### Crystals that contain copper: Fermi velocity, volume per atom and c-axis Drude plasma energy

Calculations with PBEsol in VASP give the Fermi velocity, volume per atom and c-axis Drude plasma energy shown here. The set holds 10 crystals that contain copper.

| crystal | structure | mean Fermi velocity (×10⁵ m/s) | volume per atom (Å³) | c-axis Drude plasma energy (eV) |
|---|---|---|---|---|
| TiNi2Cu | R3m | 2.232 | 11.9 | 3.514 |
| NiCu2Pt | R-3m | 4.320 | 12.3 | 4.327 |
| AlNi2Cu | P4/mmm | 4.628 | 11.2 | 4.865 |
| CuIr3 | P-6m2 | 3.991 | 13.6 | 5.109 |
| NiCu2Pt | I4/mmm | 3.179 | 12.1 | 5.176 |
| Cu2AgRh | P4/mmm | 4.549 | 13.2 | 5.456 |
| NiCuSn2 | P-3m1 | 8.693 | 17.5 | 5.869 |
| Al2CuAg | P3m1 | 8.647 | 15.0 | 6.708 |
| TaCu2 | P6/mmm | 5.243 | 13.4 | 7.418 |
| InCuPd2 | I4/mmm | 10.222 | 15.0 | 8.457 |

- C-axis Drude plasma energy spans from 3.514 eV for TiNi2Cu to 8.457 eV for InCuPd2. So InCuPd2 has the highest c-axis Drude plasma energy and TiNi2Cu the lowest c-axis Drude plasma energy.
- There is a tendency here. Crystals with a higher c-axis Drude plasma energy mostly show a higher Fermi velocity too.
- Not every crystal fits. NiCu2Pt (I4/mmm) has a higher c-axis Drude plasma energy than NiCu2Pt (R-3m) (5.176 eV against 4.327 eV), but a lower Fermi velocity (3.179 ×10⁵ m/s against 4.320 ×10⁵ m/s).
- The same happens with TaCu2 and NiCuSn2. Here TaCu2 has a higher c-axis Drude plasma energy (7.418 eV, compared with 5.869 eV for NiCuSn2). Its Fermi velocity, however, is lower. The values are 5.243 ×10⁵ m/s for TaCu2 and 8.693 ×10⁵ m/s for NiCuSn2.
- Group the crystals by whether they contain nickel. There are 5 that do, with a mean c-axis Drude plasma energy of 4.750 eV. The others have a mean of 6.630 eV.